Here 7 crystals that contain germanium are set side by side by their band gap and mean nearest-neighbour distance. Every value was computed with rev-vdW-DF2+U using VASP 6.6.1.

```
crystal           structure  band gap (eV)  mean nearest-neighbour distance (Å)
GeSiO3     cubic perovskite           2.54                                 1.95
TiGeO3     cubic perovskite           1.95                                 2.11
GeSnO3     cubic perovskite           1.73                                 2.19
HfGeO3     cubic perovskite           1.47                                 2.21
ZrGeO3     cubic perovskite           1.39                                 2.23
ZnGeP2                I-42d           1.17                                 2.36
Zn2GePbP4               I-4           0.38                                 2.40
```

Zn2GePbP4 has the smallest band gap in the table (0.38 eV), and GeSiO3 the largest (2.54 eV). The ranking by mean nearest-neighbour distance is a perfect mirror image of the ranking by band gap here. When only one element changes, down a group of the periodic table, the band gap goes up at some steps and down at others: TiGeO3 1.95 eV, ZrGeO3 1.39 eV, HfGeO3 1.47 eV.